None of the values in this table are measured. The minimum direct gap and density of these 14 crystals that contain silver come from vdW-DF-cx calculations carried out in SIESTA. Calculations of this kind do not show whether all of these crystals can be made. Some of them exist only on paper.

| crystal | minimum direct gap (eV) | density (g/cm³) |
|---|---|---|
| AgBiS2 (R-3m) | 1.1 | 7.227 |
| InAgO2 (R-3m) | 0.9 | 7.019 |
| LiLa4AgO8 (Cmmm) | 1.0 | 6.927 |
| Ag3SBr (R3) | 1.0 | 6.590 |
| Ag2CO3 (C2/m) | 0.3 | 6.129 |
| Ag3SCl (R3) | 1.0 | 6.109 |
| Ag3AsS3 (R3c) | 1.3 | 5.739 |
| CdAgHCO3 (P-6m2) | 2.2 | 5.562 |
| ZnAg2SnS4 (I-4) | 0.4 | 4.809 |
| Li4AgBr5 (I4/mmm) | 3.7 | 4.184 |
| Cs2AgAsCl6 (Fm-3m) | 2.3 | 3.914 |
| Cs2AgSbCl6 (Fm-3m) | 2.3 | 3.873 |
| LiAgCl2 (R3m) | 2.5 | 3.228 |
| Li4AgCl5 (I4/mmm) | 4.1 | 2.897 |

As a rule, the crystals with a higher density have a smaller minimum direct gap, though the rule is not strict. A counterexample is AgBiS2, which has a higher density than ZnAg2SnS4 (7.227 g/cm³ against 4.809 g/cm³) and still a minimum direct gap that is larger (1.1 eV against 0.4 eV). If we split the table, the 5 crystals that contain chlorine average 4.004 g/cm³ in density, and the rest average 6.021 g/cm³. The highest density in the table belongs to AgBiS2, at 7.227 g/cm³, and the lowest to Li4AgCl5, at 2.897 g/cm³.